Calculations with PBE+D3(BJ), performed in VASP 6.6.1, provide the energy above the bulk and band gap of the 20 sheets that contain zinc shown below.

| crystal | form | energy above the bulk (J/m²) | band gap (eV) |
|---|---|---|---|
| MgZnBr4 | single layer | 0.2 | 3.503 |
| ZnAl2P2I2 | single layer | 0.3 | 1.537 |
| Zn2Sn2Te3Se3 | single layer | 0.4 | 0.000 |
| Zn2PI | 4 layers | 0.3 | 0.932 |
| ZnSnSe2 | 4 layers | 0.4 | 0.000 |
| ZnSn3O4 | 3 layers | 0.5 | 0.879 |
| TiZnSb2 | single layer | 0.6 | 0.233 |
| TiZnCl2O2 | 2 layers | 0.2 | 1.707 |
| Zn2PBr | 4 layers | 0.3 | 0.000 |
| ZnSn2O3 | single layer | 0.3 | 2.292 |
| Zn2In2S5 | single layer | 0.8 | 0.000 |
| MnZnPCl | 3 layers | 0.3 | 0.000 |
| ZnCdBr4 | 2 layers | 0.2 | 3.111 |
| Zn2GeP2Cl2 | 2 layers | 0.5 | 0.214 |
| ZnAl2S4 | single layer | 0.8 | 0.000 |
| ZnBi2Se4 | 2 layers | 0.4 | 0.530 |
| ZnIn2S4 | single layer | 0.6 | 0.000 |
| ZnSiCS | 2 layers | 0.5 | 0.000 |
| ZnSiS3 | single layer | 0.4 | 0.000 |
| MgZnCl4 | 4 layers | 0.2 | 4.436 |

Taken as a group, the 3 crystals that contain bromine average 2.205 eV in band gap. The others average 0.751 eV. Crystals with a larger band gap generally have a lower energy above the bulk. The tendency does not hold for ZnSn3O4 and Zn2PBr: ZnSn3O4 has the larger band gap of the two, 0.879 eV against 0.000 eV, but its energy above the bulk, 0.5 J/m², is higher than that of Zn2PBr, 0.3 J/m².